Films that contain niobium: work function and density of states near the Fermi level

Below are 10 films that contain niobium. For each one the table gives the work function and density of states near the Fermi level, as calculated with PBE in GPAW. The geometries come from an earlier relaxation with PBEsol.

<table>
<tr><th>crystal</th><th>crystal structure</th><th>film</th><th>work function (eV)</th><th>DOS within 0.2 eV of the Fermi level (states/eV per atom)</th></tr>
<tr><td>TaNb3(110)</td><td>Fm-3m</td><td>4.6 Å</td><td>4.45</td><td>1.4</td></tr>
<tr><td>Nb2Ag(001)</td><td>–</td><td>10 Å, Ag at the surface</td><td>4.42</td><td>1.0</td></tr>
<tr><td>NbCo6Ge6(10-11)</td><td>P6/mmm</td><td>11.2 Å</td><td>4.76</td><td>0.7</td></tr>
<tr><td>Ta2NbSi6(001)</td><td>C222</td><td>19.7 Å</td><td>4.16</td><td>0.6</td></tr>
<tr><td>NbSi2(0001)</td><td>P6_422</td><td>4.4 Å</td><td>4.32</td><td>0.6</td></tr>
<tr><td>NbWC2(110)</td><td>P4/mmm</td><td>8.8 Å</td><td>4.00</td><td>0.5</td></tr>
<tr><td>NbP(11-20)</td><td>WC type</td><td>11.5 Å</td><td>4.01</td><td>0.5</td></tr>
<tr><td>TiNbCN(110)</td><td>P4/mmm</td><td>8.7 Å</td><td>3.29</td><td>0.4</td></tr>
<tr><td>NbSiC2(11-20)</td><td>R3m</td><td>4.8 Å</td><td>4.25</td><td>0.3</td></tr>
<tr><td>Hf3Nb2C5(001)</td><td>–</td><td>12 Å, Nb at the surface</td><td>3.66</td><td>0.2</td></tr>
</table>

- The table spans density of states near the Fermi level values from 0.2 states/eV per atom for Hf3Nb2C5(001) up to 1.4 states/eV per atom for TaNb3(110).
- Crystals with a larger work function tend to have a higher density of states near the Fermi level as well, though there are exceptions.
- Exceptions exist. Take NbSiC2(11-20): its work function, 4.25 eV, is larger than that of NbWC2(110), 4.00 eV. Yet its density of states near the Fermi level, 0.3 states/eV per atom, is lower than that of NbWC2(110), 0.5 states/eV per atom.
- Splitting the table, the 4 entries that contain carbon come out at a mean density of states near the Fermi level of 0.3 states/eV per atom, compared with 0.8 states/eV per atom for the remainder.